### Results for crystals of space group R-3m: volume per atom and density

Here the calculated volume per atom and density are shown for 11 crystals of space group R-3m. The values come from PET-MAD-S 1.6+D3(BJ) calculations carried out in UPET. The mean atomic mass in the table is not a result of the calculations. It follows directly from the chemical formula.

| crystal | mean atomic mass (u) | volume per atom (Å³) | density (g/cm³) |
|---|---|---|---|
| PbBi6Te10 | 161.0 | 34.9 | 7.662 |
| YAl4N5 | 26.7 | 9.4 | 4.731 |
| Sr2SO | 55.8 | 21.6 | 4.294 |
| ZnGeN2 | 41.5 | 9.4 | 7.353 |
| AgGaS2 | 60.4 | 20.1 | 5.002 |
| Bi2S3 | 102.8 | 26.0 | 6.580 |
| Bi2Se3 | 131.0 | 28.8 | 7.556 |
| Li5Br2Cl3 | 30.1 | 17.7 | 2.822 |
| Bi2Te3 | 160.2 | 35.0 | 7.597 |
| K4ZnAs2 | 53.1 | 35.2 | 2.502 |
| B6Sb | 26.7 | 10.1 | 4.365 |

The density ranges from 2.502 g/cm³ for K4ZnAs2 to 7.662 g/cm³ for PbBi6Te10. As a general tendency, the density and the mean atomic mass rise together: crystals whose density is higher usually have a higher mean atomic mass. This does not hold for YAl4N5 and K4ZnAs2. Although YAl4N5 has the higher density of the two (4.731 g/cm³ against 2.502 g/cm³), its mean atomic mass is lower, at 26.7 u against 53.1 u. Density depends on the mean atomic mass and the volume per atom, and for K4ZnAs2 the second of these decides the outcome. Each atom occupies 35.2 Å³, compared with 9.4 Å³ in YAl4N5, which makes K4ZnAs2 the less dense crystal despite its heavier atoms. A further exception concerns ZnGeN2 and Sr2SO. ZnGeN2 has the higher density of the two (7.353 g/cm³ against 4.294 g/cm³), yet its mean atomic mass of 41.5 u is lower than the 55.8 u of Sr2SO. Although the atoms of Sr2SO are heavier, it is the less dense of the two, because they take up more room: the volume per atom is 21.6 Å³ against 9.4 Å³ for ZnGeN2. Density is the mean atomic mass divided by the volume per atom, so this larger volume accounts for the result. The density increases at each step of the series Bi2S3 6.580 g/cm³, Bi2Se3 7.556 g/cm³, Bi2Te3 7.597 g/cm³. In this series, one element moves down a group while the rest stay the same.